**Values of band gaps for crystals that contain indium**

The following 15 crystals that contain indium are shown with band gaps. The calculations used PBEsol+D3(BJ) and were run in SIESTA 5.4.2. The structures were not relaxed with the method used here. They were relaxed with PBEsol first. The mean atomic mass is not a calculated result. It follows from the formula.

```json
[
  {"crystal": "AlGa6InN8", "structure": "Cm", "mean atomic mass (u)": 42, "band gap (eV)": 1.577},
  {"crystal": "InAlN2", "structure": "Pna2_1", "mean atomic mass (u)": 42, "band gap (eV)": 1.714},
  {"crystal": "AlGaIn2N4", "structure": "Cm", "mean atomic mass (u)": 48, "band gap (eV)": 0.654},
  {"crystal": "Ga2InN3", "structure": "P3m1", "mean atomic mass (u)": 49, "band gap (eV)": 0.524},
  {"crystal": "AlGa2InP4", "structure": "Pm", "mean atomic mass (u)": 51, "band gap (eV)": 1.240},
  {"crystal": "Al3InAs2P2", "structure": "Fmm2", "mean atomic mass (u)": 51, "band gap (eV)": 1.207},
  {"crystal": "GaIn3O6", "structure": "R3", "mean atomic mass (u)": 51, "band gap (eV)": 1.292},
  {"crystal": "Al3GaInAs5", "structure": "Imm2", "mean atomic mass (u)": 64, "band gap (eV)": 1.024},
  {"crystal": "Ga2InAs3", "structure": "P3m1", "mean atomic mass (u)": 80, "band gap (eV)": 0.000},
  {"crystal": "In6SbP5", "structure": "Cm", "mean atomic mass (u)": 80, "band gap (eV)": 0.000},
  {"crystal": "Ga2InSb2P", "structure": "I-4m2", "mean atomic mass (u)": 88, "band gap (eV)": 0.000},
  {"crystal": "NaInTe2", "structure": "I4/mcm", "mean atomic mass (u)": 98, "band gap (eV)": 0.535},
  {"crystal": "In5Sb3AsP", "structure": "R3m", "mean atomic mass (u)": 105, "band gap (eV)": 0.000},
  {"crystal": "GaInSb2", "structure": "P3m1", "mean atomic mass (u)": 107, "band gap (eV)": 0.000},
  {"crystal": "GaIn2Sb3", "structure": "Cc", "mean atomic mass (u)": 111, "band gap (eV)": 0.000}
]
```

In general, the higher the mean atomic mass, the smaller the band gap. This does not hold for AlGa2InP4 and AlGaIn2N4. AlGa2InP4 has the higher mean atomic mass of the two, 51 u against 48 u. Its band gap of 1.240 eV is larger than the 0.654 eV of AlGaIn2N4. The table can be split by whether the crystals contain antimony. The 5 that do have a mean band gap of 0.000 eV. The others have a mean of 0.977 eV.